**Calculated net spin moment per atom, mean nearest-neighbour distance and degree of spin polarisation near the Fermi level of crystals that contain silicon**

The calculations used PBE in VASP 6.6.1 and cover 7 crystals that contain silicon. For each, the table gives the net spin moment per atom, mean nearest-neighbour distance and degree of spin polarisation near the Fermi level.

| crystal | structure | net moment per atom (μB) | mean nearest-neighbour distance (Å) | degree of spin polarisation (%) |
|---|---|---|---|---|
| NdSiGe | Imma | 1.17 | 2.66 | 65.6 |
| PrAg2Si2 | I4/mmm | 0.45 | 2.62 | 80.0 |
| Fe6SiGe | P4/mmm | 1.57 | 2.53 | 64.1 |
| VPtSi | half-Heusler | 0.33 | 2.52 | 98.8 |
| HfV2WSi4 | Pm | 0.08 | 2.51 | 3.4 |
| FeCoSiGe | P4mm | 0.12 | 2.42 | 17.6 |
| CoNi2Pt3Si3 | P3m1 | 0.22 | 2.39 | 46.8 |

Of all crystals listed, Fe6SiGe has the largest net spin moment per atom (1.57 μB), while HfV2WSi4 has the smallest net spin moment per atom (0.08 μB). A larger mean nearest-neighbour distance generally goes with a larger net spin moment per atom, although not in every case. A departure from this pattern appears for HfV2WSi4 and CoNi2Pt3Si3. The mean nearest-neighbour distance is larger for HfV2WSi4 (2.51 Å) than for CoNi2Pt3Si3 (2.39 Å), yet the net spin moment per atom is smaller for HfV2WSi4 (0.08 μB) than for CoNi2Pt3Si3 (0.22 μB). Separating the 3 crystals that contain germanium from the rest gives mean net spin moment per atom values of 0.95 μB and 0.27 μB, respectively.